Table of density and band gap, crystals of three elements

For 7 crystals of three elements I calculated density and band gap with PBE. The runs were done in the unnamed code, and the results are in the table.

```json
[
  {"crystal": "BaTiO3", "structure": "P1", "density (g/cm³)": 5.79, "band gap (eV)": 2.4},
  {"crystal": "ZnCd2S3", "structure": "P4mm", "density (g/cm³)": 4.25, "band gap (eV)": 0.0},
  {"crystal": "Al2GaN3", "structure": "Cmc2_1", "density (g/cm³)": 4.17, "band gap (eV)": 3.2},
  {"crystal": "Al2BAs2", "structure": "I4/mmm", "density (g/cm³)": 3.86, "band gap (eV)": 0.0},
  {"crystal": "CrTlF4", "structure": "I4/mmm", "density (g/cm³)": 3.77, "band gap (eV)": 0.4},
  {"crystal": "NaEuC4", "structure": "I4/mmm", "density (g/cm³)": 2.43, "band gap (eV)": 0.0},
  {"crystal": "AlClF2", "structure": "P6_3/mmc", "density (g/cm³)": 1.65, "band gap (eV)": 4.1}
]
```

Splitting the table, the 3 crystals that contain aluminium average 2.4 eV in band gap, against 0.7 eV for all others. There is no discernible trend of density with band gap among these entries.

The densities here are from PBE, which usually gives slightly too large volumes and therefore slightly too low densities.